Computed mean nearest-neighbour distance and density of selected crystals that contain germanium

Listed are 15 crystals that contain germanium with their mean nearest-neighbour distance and density, as calculated by PBE in VASP.

| crystal | structure | mean nearest-neighbour distance (Å) | density (g/cm³) |
|---|---|---|---|
| CdFe4GeO8 | F-43m | 1.9613 | 5.472 |
| ZnAg2Ge | Heusler | 2.8399 | 8.329 |
| Si4Ge | C2/m | 2.3759 | 2.924 |
| TiGeN2 | R-3m | 2.1762 | 5.550 |
| Hf3GeO8 | C2 | 1.8619 | 3.651 |
| Zn2Ga2CdGeO8 | Cm | 1.9698 | 5.906 |
| SiGe5N8 | R-3m | 1.9253 | 6.011 |
| Ge3Sn3As8 | R3 | 2.5473 | 5.330 |
| GeSe | R3m | 2.6737 | 5.320 |
| Lu2SiGeO7 | Cm | 1.7833 | 6.422 |
| ZrTiGe2O8 | P2 | 1.9296 | 4.746 |
| Hf3Ge3N8 | R3 | 1.9089 | 7.536 |
| Zr3HfSi2Ge2 | Pm | 2.6542 | 7.448 |
| Hf2SiGeO8 | C222 | 1.8781 | 6.730 |
| CoGe | Pnma | 2.3467 | 8.249 |

No consistent tendency linking the mean nearest-neighbour distance to the density is observed in the table. Nearly equal values of the mean nearest-neighbour distance are found for Si4Ge and CoGe (2.3759 Å, 2.3467 Å), but the density is clearly different (2.924 g/cm³ against 8.249 g/cm³). The density is highest for ZnAg2Ge, with 8.329 g/cm³, and lowest for Si4Ge, with 2.924 g/cm³.